Films with (001) faces that contain palladium and their calculated work function and surface energy

This brief covers 16 films with (001) faces that contain palladium. Their work function and surface energy, as listed in the table, were calculated with PBE in GPAW.

```
crystal          crystal structure    film  work function (eV)  surface energy (J/m²)
HfPdSi(001)                   Pnma  15.2 Å                3.82                    2.3
PdWSi(001)                    Pnma  11.2 Å                4.60                    1.7
Pd(001)                        fcc   5.9 Å                5.11                    1.5
Ni3Pd2(001)                   Immm  13.5 Å                4.64                    1.5
Pd2Pt(001)                  I4/mmm  11.9 Å                5.05                    1.5
Ti2Pd3(001)                   Cmcm   9.3 Å                4.33                    1.5
AlPd(001)                    P2_13   4.9 Å                4.57                    1.4
CoPdAs(001)                   Pnma  10.4 Å                4.65                    1.3
NiPd2RuGe2(001)              P-4m2  13.0 Å                4.65                    1.2
Au2Pd(001)                    Cmcm   6.2 Å                5.19                    1.1
PdSn4(001)                    Ccce  13.1 Å                4.22                    0.6
PdSi(001)                    P2_13   9.8 Å                4.59                    0.6
PdSbS(001)                   P2_13   9.4 Å                4.77                    0.4
PdBi2(001)                    C2/m  11.2 Å                4.13                    0.4
PdTe2(001)                    Pa-3  10.0 Å                4.56                    0.3
PdSe2(001)                    Pa-3   9.3 Å                4.81                    0.2
```

The highest surface energy in the table belongs to HfPdSi(001) (2.3 J/m²). The lowest belongs to PdSe2(001) (0.2 J/m²). No clear relation between work function and surface energy is evident in this table. Of the crystals listed, 3 contain silicon. Their mean surface energy is 1.5 J/m², while that of the others is 1.0 J/m². With work function values of 4.60 eV and 4.56 eV, PdWSi(001) and PdTe2(001) are close in this respect. Their surface energy, however, is 1.7 J/m² and 0.3 J/m² respectively.